The table below lists the lattice parameter a and lattice parameter b of 11 crystals of space group P1 that contain sulfur, calculated with LDA in CP2K 2026.2. Some of the crystals here exist only on paper, and calculations of this kind cannot show whether all of them can be made.

```
crystal         a (Å)   b (Å)
Mo3Se2S4         5.50  5.5010
Al3Ga5Te2Se2S4   6.83  6.8344
GeSeS            6.10  6.0998
AlGa3TeSeS2      6.79  6.7932
GaAg2BSeS3       5.41  5.6254
GaAg2BSe3S       5.55  5.7687
Ga2CuAgTe2SeS    5.77  5.8669
Al3GaTeSeS2      6.79  6.7898
Si2Se3S          5.65  5.7566
SnSeS            6.44  6.4437
Ga2In6Te6SeS     7.27  8.3640
```

At 7.27 Å, the lattice parameter a of Ga2In6Te6SeS is the largest listed here. The smallest value, 5.41 Å, is that of GaAg2BSeS3. Crystals with a larger lattice parameter b mostly also have a larger lattice parameter a. For GaAg2BSeS3 (lattice parameter b 5.6254 Å, lattice parameter a 5.41 Å) and Mo3Se2S4 (lattice parameter b 5.5010 Å, lattice parameter a 5.50 Å), the tendency fails: the larger lattice parameter b belongs to GaAg2BSeS3, yet its lattice parameter a is smaller.